## Mean nearest-neighbour distance, density and maximum zone-centre phonon frequency without LO shift of crystals that contain magnesium

Take 11 crystals that contain magnesium. Their mean nearest-neighbour distance, density and maximum zone-centre phonon frequency without LO shift were worked out with SevenNet-l3i5 in SevenNet, and that is what the table shows. The mean atomic mass is just the formula worked out, not something the calculations produce.

```
crystal           mean nearest-neighbour distance (Å)  density (g/cm³)  mean atomic mass (u)  max. phonon at Γ, no LO shift (cm⁻¹)
MgMn2Te3 (P-3m1)                                2.915            5.678                    86                                   156
MgPbSeS (P4/mmm)                                2.885            5.776                    86                                   186
MgIrP2 (R3m)                                    2.275            5.597                    70                                   448
MgZn7S8 (Pm)                                    2.365            3.716                    46                                   358
MgZn2SnO4 (C2/m)                                2.137            5.793                    42                                   453
MgZnGe2O4 (P3m1)                                2.023            4.263                    37                                   604
Mg5Zn2S7 (Immm)                                 2.591            3.211                    34                                   316
Mg4GeC (P4/mmm)                                 2.499            2.884                    30                                   341
Mg6TeSO12 (R-3)                                 1.888            3.849                    25                                   787
CaMgF4 (Cmmm)                                   2.065            2.817                    23                                   468
Li2MgGeO4 (C2/m)                                1.984            3.953                    22                                   596
```

If you sort by mean nearest-neighbour distance, the maximum zone-centre phonon frequencies without LO shift tend to drop as you go, so a larger mean nearest-neighbour distance mostly goes with a lower maximum zone-centre phonon frequency without LO shift. Compare MgZnGe2O4 with Li2MgGeO4. The mean nearest-neighbour distance is larger for MgZnGe2O4 (2.023 Å against 1.984 Å), but the maximum zone-centre phonon frequency without LO shift of MgZnGe2O4 is higher (604 cm⁻¹ against 596 cm⁻¹). MgMn2Te3 comes out with the largest mean nearest-neighbour distance in the table, 2.915 Å, while Mg6TeSO12 has the smallest, 1.888 Å. Some of these crystals exist only on paper, and calculations of this kind don't show whether all of them can be made.